Minimum direct gaps of crystals that contain gallium from calculation

The table lists the minimum direct gaps of 17 crystals that contain gallium, calculated with PBEsol in Elk. The crystal structures were relaxed beforehand with r2SCAN. The column with the mean atomic mass follows from the formula alone.

```
crystal	structure	mean atomic mass (u)	minimum direct gap (eV)
GaAlP2	P3m1	39.7	1.63
AlGa2As3	I-4m2	65.2	0.82
AgGaS2	R-3m	60.4	1.14
GaN	rock salt	41.9	2.77
Y3ScGa2N6	C2/m	44.6	1.22
GaAlAs2	P3m1	61.6	0.70
GaBSbAs	R3m	69.3	0.76
AgGaS2	R3m	60.4	0.82
GaIn3P4	Amm2	67.3	0.49
GaP	wurtzite	50.3	1.28
Ga2TeSeS	Cc	75.6	1.85
ScGaN2	R-3m	35.7	1.21
GaInAsP	Pmn2_1	72.6	0.40
Ga3As2P	I-4m2	65.0	0.80
GaAs	wurtzite	72.3	0.39
AlGaBN3	P3m1	24.9	3.32
GaBP2	R3m	35.6	1.23
```

In general, the mean atomic mass is lower where the minimum direct gap is larger. The tendency fails for Ga2TeSeS and AgGaS2 (R3m). Although Ga2TeSeS has the larger minimum direct gap, 1.85 eV against 0.82 eV, its mean atomic mass of 75.6 u is higher than the 60.4 u of AgGaS2 (R3m). Not all of these crystals are necessarily accessible in practice. The calculations do not address this, and some structures are purely hypothetical.